# Effective hole mass and density across crystals that contain zinc

We ran WC calculations in GPAW 26.7.0 on 13 crystals that contain zinc, and the table shows the resulting effective hole mass and density.

| crystal | hole mass (mₑ) | density (g/cm³) |
|---|---|---|
| HfZn2GeO6 (R3) | 3.52 | 7.53 |
| ZnAl2S4 (spinel) | 0.60 | 3.31 |
| CdZnS2 (P6_3mc) | 0.37 | 4.60 |
| ZnO (zinc blende) | 0.34 | 5.75 |
| Zn3CdSe2S2 (P3m1) | 0.32 | 5.00 |
| Zn3SeS2 (I-4m2) | 0.32 | 4.65 |
| ZnSiP2 (I-42d) | 0.26 | 3.44 |
| Zn4TeSe2S (Pm) | 0.24 | 5.28 |
| Zn3CdSe3S (R3m) | 0.24 | 5.25 |
| Zn2TeSe (Pmc2_1) | 0.23 | 5.61 |
| ZnGeP2 (I-42d) | 0.20 | 4.20 |
| ZnGaInTe4 (I-4) | 0.18 | 5.85 |
| ZnSnP2 (I-42d) | 0.14 | 4.58 |

The effective hole mass does not follow the density in any recognisable pattern across this set.